**A comparison of elastic constant C11 and Poisson's ratio in crystals of space group P4/mmm**

The table below lists the elastic constant C11 and Poisson's ratio of 6 crystals of space group P4/mmm. All values were calculated with SevenNet-l3i5 in SevenNet.

<table>
<tr><th>crystal</th><th>C11 (GPa)</th><th>Poisson's ratio</th></tr>
<tr><td>MnCrSe2</td><td>77</td><td>0.25</td></tr>
<tr><td>La2MgSiO6</td><td>291</td><td>0.26</td></tr>
<tr><td>BaZr2PbO6</td><td>284</td><td>0.28</td></tr>
<tr><td>MnFeCo6</td><td>217</td><td>0.32</td></tr>
<tr><td>CaRuSeO2</td><td>232</td><td>0.36</td></tr>
<tr><td>Ti2CuPt</td><td>155</td><td>0.44</td></tr>
</table>

The elastic constant C11 and the Poisson's ratio do not seem to be related in any clear way for these crystals. Ti2CuPt has the highest Poisson's ratio in the table (0.44), while the lowest Poisson's ratio belongs to MnCrSe2 (0.25).